**Defect formation energy and maximum atomic spin moment for point defects in crystals that contain vanadium**

The following table contains calculated defect formation energy and maximum atomic spin moment for 12 point defects in crystals that contain vanadium. All calculations used PBE+D3(BJ) and were run in VASP.

\begin{tabular}{lrrrr}
\hline
crystal & crystal structure & defect & defect formation energy (eV) & max. spin moment of an atom (μB) \\
\hline
VS2 & P6\_3/mmc & F interstitial, cell of 25 atoms & -1.25 & 0.76 \\
VMoSe2S2 & P3m1 & S-on-Se antisite (next to 3 Mo), cell of 24 atoms & -0.52 & 0.77 \\
VWSe2S2 & P3m1 & O interstitial, cell of 25 atoms & -0.33 & 0.09 \\
VSe2 & CdI2 type & Cu interstitial, cell of 25 atoms & 0.48 & 0.50 \\
NbVSnS6 & Cm & S vacancy (next to 2 Sn and 1 V), cell of 26 atoms & 1.17 & 0.84 \\
VBrCl & Cm & Br vacancy, cell of 35 atoms & 3.73 & 2.65 \\
TaVW2Se8 & Pmm2 & W vacancy (site 1 of 2), cell of 23 atoms & 4.64 & 0.94 \\
VWMo2S8 & Pmm2 & Mo vacancy (site 2 of 2), cell of 23 atoms & 5.02 & 0.01 \\
NbVW2S8 & P3m1 & S-on-W antisite (site 2 of 2), cell of 36 atoms & 5.45 & 0.77 \\
VMoS4 & P-6m2 & S-on-Mo antisite, cell of 24 atoms & 5.86 & 0.70 \\
VWSeS3 & P3m1 & S-on-W antisite, cell of 24 atoms & 6.12 & 0.69 \\
VWS4 & P-6m2 & W vacancy, cell of 23 atoms & 6.44 & 0.66 \\
\hline
\end{tabular}

The Br vacancy in VBrCl shows the largest maximum atomic spin moment of all entries, 2.65 μB. At the other end of the range lies the Mo vacancy in VWMo2S8, with 0.01 μB. For the crystals considered here, knowing the defect formation energy gives little indication of the maximum atomic spin moment. Taking the 9 entries that contain sulfur separately, we obtain a mean maximum atomic spin moment of 0.59 μB, against 1.36 μB for the rest of the table.